Elastic constant C13, lattice parameter a, bulk modulus and transverse speed of sound of crystals of space group P-6 that contain germanium

The table below gives calculated values of the elastic constant C13, lattice parameter a, bulk modulus and transverse speed of sound for 9 crystals of space group P-6 that contain germanium. All calculations used MACE-MPA-0 as implemented in MACE 0.3.16.

```
crystal      C13 (GPa)  a (Å)  bulk modulus (GPa)  transverse speed of sound (km/s)
Co6SiGeSn          137   6.14              154.76                             2.315
Pt6SiGe2           168   6.63              190.19                             1.159
Pd6SiGeSn          122   6.80              137.06                             1.955
Pd6SiGe2           133   6.67              147.27                             2.060
Ti3Co3Si2Ge        166   6.15              186.54                             3.464
Co3Pd3Si2Ge        147   6.11              175.54                             2.791
Hf3Co3Si2Ge        148   6.43              187.66                             2.969
Ni6SiGeSn          129   6.29              143.98                             2.078
Pd6Si2Ge           142   6.60              160.89                             2.263
```

With few exceptions, the lattice parameter a is smaller where the transverse speed of sound is higher. Exceptions do occur. Ti3Co3Si2Ge has a higher transverse speed of sound than Co3Pd3Si2Ge (3.464 km/s against 2.791 km/s), yet its lattice parameter a is larger (6.15 Å against 6.11 Å).

Of all entries, Pd6SiGeSn has the largest lattice parameter a (6.80 Å) and Co3Pd3Si2Ge the smallest (6.11 Å). Of the crystals in the table, 4 contain cobalt. Their mean lattice parameter a is 6.21 Å, whereas that of the others is 6.60 Å.